### Results for crystals of space group Cmm2: lattice parameter a and lattice parameter b

The lattice parameter a and lattice parameter b of 11 crystals of space group Cmm2 were computed at the PET-OMat-S+D3(BJ) level with UPET 0.3.1. The table below gives the results.

| crystal | a (Å) | b (Å) |
|---|---|---|
| ScB7N8 | 5.3078 | 11.832 |
| InB7N8 | 5.3161 | 12.594 |
| ZrTi3N4Cl4 | 6.6468 | 7.971 |
| Ti3SnN4Cl4 | 6.6797 | 7.885 |
| W2Se3O3 | 7.2237 | 9.285 |
| TaCu3Se2S2 | 7.6369 | 7.873 |
| In5CuSe4S4 | 7.9471 | 8.123 |
| TaCu3Te2Se2 | 7.9865 | 8.165 |
| AlGaIn2As2P2 | 8.1206 | 8.178 |
| Ga2In2SbP3 | 8.1945 | 8.278 |
| MgCdB4H16 | 8.2044 | 8.295 |

Across the entries, the lattice parameter a and the lattice parameter b varied without a clear pattern between them. The 3 crystals that contain boron had a mean lattice parameter b of 10.907 Å. The others had a mean of 8.220 Å. The lattice parameter b was largest for InB7N8, with 12.594 Å, and smallest for TaCu3Se2S2, with 7.873 Å. Not all of these crystals are necessarily obtainable in practice, and some are purely hypothetical. Calculations of this kind did not settle that question.